For 13 crystals that contain silicon we list here the Young's modulus, bulk modulus and formation energy, which were obtained from calculations with PET-OMat-S, carried out in UPET.

```
crystal	Young's modulus (GPa)	bulk modulus (GPa)	formation energy (eV/atom)
CoAuSi2 (Pmc2_1)	134.30	137	-0.22
Si3Ge2PbC2 (Pm)	91.87	66	0.27
Ta6Si2B (P-62m)	301.37	210	-0.50
Ta2NbSi6 (C222)	311.86	178	-0.49
Pd2SiGe (Pmc2_1)	121.74	133	-0.47
PdPt5Si3 (C2)	133.43	191	-0.71
Ni2SiGe (Pmn2_1)	149.89	148	-0.38
Y3TiCd5Si6 (P31m)	93.35	69	-0.26
Ni2Pd2PtSi3 (Pm)	94.62	146	-0.41
Si3Ge3N8 (R3)	307.91	217	-0.54
TiNi2PtSi8 (Cmmm)	127.79	131	-0.28
HfSi3Ge2C2 (R3m)	75.61	117	0.11
Si5Sn2C3 (Cm)	116.13	90	0.29
```

Of the crystals listed, Ta2NbSi6 has the highest Young's modulus, 311.86 GPa, and HfSi3Ge2C2 the lowest, at 75.61 GPa. Comparing the bulk modulus with the Young's modulus, one finds that the two mostly rise together, a higher bulk modulus going with a higher Young's modulus in most of the table. A departure from this tendency is seen for Ni2Pd2PtSi3 and TiNi2PtSi8. Of the two, Ni2Pd2PtSi3 has the higher bulk modulus, 146 GPa compared with 131 GPa, whereas its Young's modulus, 94.62 GPa, is lower than the 127.79 GPa of TiNi2PtSi8. Another departure occurs between Ta6Si2B and Ta2NbSi6. Here Ta6Si2B combines the higher bulk modulus, 210 GPa as against 178 GPa, with a Young's modulus of 301.37 GPa that is lower than that of Ta2NbSi6 (311.86 GPa). Among the 3 crystals that contain carbon, the Young's modulus is 94.54 GPa on average, while the remaining crystals give a mean of 177.63 GPa.